Shear modulus and transverse speed of sound for a set of crystals of two elements

This table gives the shear modulus and transverse speed of sound for 9 crystals of two elements. The values come from calculations with PBE, done in SIESTA 5.4.2.

| crystal | shear modulus (GPa) | transverse speed of sound (km/s) |
|---|---|---|
| Si3N4 (I-43d) | 145.46 | 6.6 |
| CuSn2 (fluorite) | 14.91 | 1.4 |
| GaBi (zinc blende) | 19.76 | 1.7 |
| Mg3Hg (Cu3Au type) | 22.93 | 2.1 |
| AlSb (zinc blende) | 29.22 | 2.7 |
| CuH (wurtzite) | 34.69 | 2.3 |
| GaP (wurtzite) | 49.70 | 3.6 |
| CdS (wurtzite) | 17.16 | 1.9 |
| NbP (NiAs type) | 107.87 | 4.1 |

The table shows a link between the two properties. A higher shear modulus mostly comes with a higher transverse speed of sound. GaBi does not fit the pattern when set beside CdS. Its shear modulus is higher (19.76 GPa against 17.16 GPa). Its transverse speed of sound is lower (1.7 km/s against 1.9 km/s). At the top of the range in shear modulus stands Si3N4, with 145.46 GPa. At the bottom stands CuSn2, with 14.91 GPa.